### Sheets that contain bromine, computed mean nearest-neighbour distance and band gap

The table below lists the mean nearest-neighbour distance and band gap of 13 sheets that contain bromine, calculated with PBE+D3(BJ) in GPAW.

```
crystal                        form  mean nearest-neighbour distance (Å)  band gap (eV)
TiBrO                      2 layers                                2.180          0.000
NbBrN        turned 180°, Br over N                                2.277          0.000
PtPBr                      2 layers                                2.483          0.805
NiBr2          parallel, Br over Ni                                2.532          0.726
TiBr3                  single layer                                2.546          0.000
PtAsBr                 single layer                                2.549          1.608
PtBrCl      turned 180°, Br over Pt                                2.567          0.000
MgCdBr2Cl2             single layer                                2.600          3.627
Ta3Br8                     2 layers                                2.627          0.000
ZrAsBr      turned 180°, As over As                                2.688          0.860
CdBr2                  single layer                                2.797          3.294
YBr3                   single layer                                2.797          4.051
SbBr3                      2 layers                                2.826          2.361
```

There is a general tendency for the mean nearest-neighbour distance to be larger in crystals whose band gap is larger. PtPBr and PtBrCl run against this tendency. PtPBr has the larger band gap of the two (0.805 eV against 0.000 eV), yet its mean nearest-neighbour distance is smaller (2.483 Å against 2.567 Å). Another exception concerns NiBr2 and Ta3Br8. Of the two, NiBr2 has the larger band gap, 0.726 eV as opposed to 0.000 eV. Its mean nearest-neighbour distance, however, is smaller than that of Ta3Br8, at 2.532 Å against 2.627 Å. SbBr3 shows the largest mean nearest-neighbour distance, 2.826 Å, whereas TiBrO shows the smallest, 2.180 Å.